Calculations with PBEsol in the unnamed plane-wave code gave the shear modulus and band gap of 10 crystals of space group C2/m, which are collected in the table.

```
crystal      shear modulus (GPa)  band gap (eV)
Ti4MoN5                    176.4           0.00
ZrSi4GeN8                  171.2           1.33
Zr3HfN4                    157.5           0.00
TaNbAl6                    110.2           0.00
Sc3Ga4InO12                 79.9           2.63
Ti6Al5Ga                    71.5           0.00
FeRu5Sn6                    62.6           0.00
Ca5SeS4                     40.4           2.02
TiMo2SnS8                   30.1           0.00
GeSn                        26.4           0.00
```

The values of the shear modulus and of the band gap appear unrelated in this table.

Measured band gaps are usually larger than those obtained with PBEsol.